Results for crystals of space group P2 that contain chlorine: lattice parameter b and volume per atom

SevenNet-l3i5+D3(BJ) calculations in SevenNet 0.13.0 give the lattice parameter b and volume per atom shown below for 10 crystals of space group P2 that contain chlorine.

| crystal | b (Å) | volume per atom (Å³) |
|---|---|---|
| ZrHfI4Cl4 | 7.97 | 34.08 |
| YTaBr4Cl4 | 7.70 | 30.84 |
| ZrHfBr4Cl4 | 7.63 | 29.88 |
| YTaCl8 | 7.40 | 28.17 |
| ZrHfCl8 | 7.42 | 27.50 |
| ScNbCl8 | 7.22 | 26.61 |
| ScTaCl8 | 7.23 | 26.60 |
| HfTiCl8 | 7.23 | 25.88 |
| ScVCl8 | 6.98 | 24.39 |
| ZrHfCl4F4 | 7.04 | 22.33 |

Where the volume per atom is larger, the lattice parameter b is usually larger too. This does not hold for ScNbCl8 and HfTiCl8. Although ScNbCl8 has the larger volume per atom (26.61 Å³ against 25.88 Å³), its lattice parameter b of 7.22 Å is smaller than the 7.23 Å of HfTiCl8. The series ScVCl8 6.98 Å, ScNbCl8 7.22 Å, ScTaCl8 7.23 Å shows a lattice parameter b that rises at every step down the group. Values of lattice parameter b run from 6.98 Å (ScVCl8) up to 7.97 Å (ZrHfI4Cl4).